# Computed work function, mean nearest-neighbour distance and density of states near the Fermi level for a set of films with (100) faces

Listed below are 14 films with (100) faces, each with its work function, mean nearest-neighbour distance and density of states near the Fermi level as calculated with PBEsol in GPAW.

```
crystal          crystal structure                    film  work function (eV)  mean nearest-neighbour distance (Å)  DOS within 0.2 eV of the Fermi level (states/eV per atom)
MnP(100)                         –   8 Å, P at the surface                 4.9                                 2.26                                                      0.871
Ge3C(100)                    P-4m2                   5.4 Å                 4.8                                 2.16                                                      0.298
Zr2Hf2CuAu(100)               C2/m                  16.9 Å                 3.9                                 2.83                                                      1.125
MnCu2Sn(100)                  Ama2                   8.5 Å                 4.5                                 2.61                                                      0.706
LiZrSiAs(100)               P4/nmm                   5.4 Å                 4.1                                 2.57                                                      0.540
CoP(100)                         –   8 Å, P at the surface                 5.2                                 2.18                                                      0.649
WMoSi4(100)                      –  8 Å, Si at the surface                 4.5                                 2.54                                                      0.568
GaSb(100)                    I-4m2                  16.4 Å                 4.2                                 2.79                                                      0.391
Mo2AsP(100)                 Pmn2_1                   9.8 Å                 4.4                                 2.42                                                      0.637
SrAg2As2(100)               P4/nmm                   8.8 Å                 4.1                                 2.74                                                      0.432
NbGa3(100)                  I4/mmm                   9.4 Å                 4.5                                 2.67                                                      0.470
Si2GeC(100)                 Pmn2_1                   5.0 Å                 4.9                                 2.00                                                      0.444
TiAl3(100)                  I4/mmm                   3.8 Å                 4.3                                 2.69                                                      1.061
Mn2CuSn(100)                  Ama2                   6.4 Å                 4.5                                 2.59                                                      0.829
```

The work function ranges from 3.9 eV for Zr2Hf2CuAu(100) to 5.2 eV for CoP(100). Crystals with a larger mean nearest-neighbour distance mostly have a smaller work function.

Against this tendency, NbGa3(100) has a larger mean nearest-neighbour distance than LiZrSiAs(100) (2.67 Å against 2.57 Å) but a larger work function (4.5 eV against 4.1 eV). On average, the work function is 4.8 eV for the 3 crystals that contain phosphorus, against 4.4 eV for the rest.